Calculation of density of states near the Fermi level and defect formation energy for nitrogen vacancies in crystals that contain nitrogen

Listed below are the density of states near the Fermi level and defect formation energy of 13 nitrogen vacancies in crystals that contain nitrogen. All values were calculated at the PBEsol level, with Quantum ESPRESSO used throughout.

```
crystal     crystal structure                                                                 defect  DOS within 0.4 eV of the Fermi level (states/eV per atom)  defect formation energy (eV)
ZrN                 NiAs type  N vacancy, +0.8% biaxial strain in the (0001) plane, cell of 35 atoms                                                       0.28                          -0.3
HfN                 NiAs type    N vacancy, +1% biaxial strain in the (0001) plane, cell of 35 atoms                                                       0.26                          -0.2
Ta2N                    P-31m                              N vacancy (site 1 of 2), cell of 26 atoms                                                       0.47                           0.4
AlGaAsN                  P3m1                                            N vacancy, cell of 35 atoms                                                       0.20                           1.2
TiNbN2               I4_1/amd                                            N vacancy, cell of 31 atoms                                                       0.46                           2.2
Zr3Hf2NbN6               P2/m              N vacancy (next to 2 Hf, 2 Nb and 2 Zr), cell of 23 atoms                                                       0.33                           2.9
TiN                      Immm     N vacancy, +1% biaxial strain in the (110) plane, cell of 31 atoms                                                       0.41                           2.9
Ti2CN                    R-3m                                            N vacancy, cell of 31 atoms                                                       0.32                           2.9
ZrTi2N3                 P-3m1                             N vacancy (next to 6 Ti), cell of 23 atoms                                                       0.42                           3.0
HfTiNb2N4                Pmm2              N vacancy (next to 2 Hf, 2 Nb and 2 Ti), cell of 31 atoms                                                       0.41                           3.1
Ti2NO                    R-3m                                            N vacancy, cell of 27 atoms                                                       0.52                           4.0
Sc3ZrN4                 Pm-3m                    N vacancy (next to 4 Sc and 2 Zr), cell of 31 atoms                                                       0.16                           4.1
Nb5C2N3                 P-6m2                              N vacancy (site 2 of 2), cell of 39 atoms                                                       0.43                           4.5
```

No clear relation between the density of states near the Fermi level and the defect formation energy is apparent in this table. The highest defect formation energy in the table is found for the N vacancy in Nb5C2N3 (4.5 eV), and the lowest for the N vacancy in ZrN (-0.3 eV).

All defects are neutral. Their energies are given for atoms exchanged with the pure elements.